Crystals of space group P1 that contain phosphorus: lattice parameter b, lattice parameter c and mean nearest-neighbour distance

Here you will find 7 crystals of space group P1 that contain phosphorus with their lattice parameter b, lattice parameter c and mean nearest-neighbour distance, each value calculated using PBEsol as implemented in GPAW.

| crystal | b (Å) | c (Å) | mean nearest-neighbour distance (Å) |
|---|---|---|---|
| Cd2Ge2Bi2AsP | 7.462 | 8.740 | 2.510 |
| Na6AsPSe4S4 | 7.124 | 7.157 | 2.449 |
| LiZnPTe3Se | 6.520 | 6.544 | 2.417 |
| LiZnPTeSe3 | 6.297 | 6.326 | 2.334 |
| Be2SiGeAs3P | 5.308 | 6.496 | 2.231 |
| Be2SiGeAs2P2 | 5.250 | 6.422 | 2.216 |
| Be2SiGeAsP3 | 5.197 | 6.357 | 2.202 |

The lattice parameter c spans a range from 6.326 Å for LiZnPTeSe3 up to 8.740 Å for Cd2Ge2Bi2AsP, which mark the smallest and largest values in the set. By and large, the mean nearest-neighbour distance and the lattice parameter c rise together here: where the mean nearest-neighbour distance is larger, the lattice parameter c is usually larger too. A case that breaks the pattern is LiZnPTeSe3. Its mean nearest-neighbour distance of 2.334 Å is larger than the 2.216 Å of Be2SiGeAs2P2, and yet its lattice parameter c, at 6.326 Å, is smaller than the 6.422 Å of Be2SiGeAs2P2. Averaged over the 3 crystals that contain beryllium, the lattice parameter c is 6.425 Å, compared with 7.192 Å for the rest.